### Calculated electron affinity and mean nearest-neighbour distance of single layers

The following table gives the electron affinity and mean nearest-neighbour distance for 12 single layers. Every entry is the result of an LDA calculation performed with VASP 6.6.1.

```
crystal    electron affinity (eV)  mean nearest-neighbour distance (Å)
PbTe                         3.54                               2.9791
CdI2                         4.03                               2.9432
Sc2TeSe2                     4.88                               2.6948
Sn2SeS                       3.56                               2.6125
HgBr2                        4.92                               2.6117
Hf2Se3S                      5.34                               2.5825
Ge4Te2SeS                    3.56                               2.5519
ZrS2                         5.54                               2.5350
TiSn2S6                      6.03                               2.4764
GaSBr                        5.05                               2.4264
ZrHfBr2N2                    4.74                               2.3517
MgGe2O3                      2.46                               1.9599
```

For these crystals, mean nearest-neighbour distance and electron affinity seem to vary independently of one another.